**Results for crystals of space group P4/mmm: elastic constant C13 and maximum atomic spin moment**

My calculations with PBE in the unnamed code gave the elastic constant C13 and maximum atomic spin moment of the 8 crystals of space group P4/mmm shown in the table. I did not calculate the mean atomic mass, since it can be worked out from the chemical formula alone.

```
crystal    C13 (GPa)  mean atomic mass (u)  max. spin moment of an atom (μB)
FeHgPt2          134                 161.6                             3.102
MnAl             102                  41.0                             2.346
Sr2ZrVO6          89                  41.3                             0.749
Sr2ZrRuO6         85                  46.4                             1.097
Sr2ZrMnO6         82                  41.7                             2.385
K2IrMoO6          72                  46.2                             0.296
CrWO6             54                  41.5                             0.123
NiSnPF            38                  56.8                             0.689
```

The elastic constant C13 ranges from 38 GPa for NiSnPF to 134 GPa for FeHgPt2. There is a rough trend in the table. The crystals with a larger maximum atomic spin moment usually also have a higher elastic constant C13. An example that breaks the pattern is Sr2ZrMnO6 compared with Sr2ZrVO6. Its maximum atomic spin moment (2.385 μB) is larger than that of Sr2ZrVO6 (0.749 μB), and still its elastic constant C13 (82 GPa) is lower than the 89 GPa of Sr2ZrVO6.